This table contains net spin moment per atom, work function and density of states near the Fermi level of 11 films that contain platinum, computed at the PBEsol level with Quantum ESPRESSO 7.5. Structural relaxation had been carried out separately, with PBE, prior to these calculations.

| crystal | crystal structure | film | net moment per atom (μB) | work function (eV) | DOS within 0.2 eV of the Fermi level (states/eV per atom) |
|---|---|---|---|---|---|
| NiPdPt2(110) | Pmmm | 8.9 Å | 0.4 | 5.5 | 1.743 |
| NiPt(110) | – | 8 Å, Pt at the surface | 0.5 | 5.4 | 1.657 |
| Ni2AuPt(110) | – | 8 Å, Au at the surface | 0.4 | 5.2 | 1.472 |
| CoPt(110) | P4/mmm | 11.4 Å | 1.2 | 5.2 | 1.314 |
| Fe3Pt(111) | – | 9 Å, Fe at the surface | 2.2 | 4.9 | 1.207 |
| Al3Co5Pt2(110) | – | 10 Å, Pt at the surface | 0.5 | 5.4 | 1.056 |
| Ni2Cu3Pt(111) | – | 13 Å, Pt at the surface | 0.2 | 5.6 | 0.992 |
| FeNi2Pt(101) | – | 8 Å, Pt at the surface | 1.1 | 5.4 | 0.942 |
| Fe5Ni9Pt6(111) | – | 10 Å, Pt at the surface | 1.1 | 5.5 | 0.764 |
| Mn3Pt5Re2Sb5(110) | – | 11 Å, Re at the surface | 1.1 | 4.8 | 0.512 |
| MnPtSb(110) | – | 11 Å, Mn at the surface | 1.4 | 4.6 | 0.428 |

Crystals with a larger net spin moment per atom mostly have a smaller work function. One exception is given by Fe5Ni9Pt6(111) and Ni2AuPt(110), with values of net spin moment per atom of 1.1 μB and 0.4 μB and values of work function of 5.5 eV and 5.2 eV. Here the crystal with the larger net spin moment per atom, Fe5Ni9Pt6(111), has the larger work function. The net spin moment per atom is largest for Fe3Pt(111) and smallest for Ni2Cu3Pt(111), with values of 2.2 μB and 0.2 μB respectively. Among the listed crystals, 3 contain iron. Their mean net spin moment per atom is 1.5 μB, compared with 0.7 μB for the rest.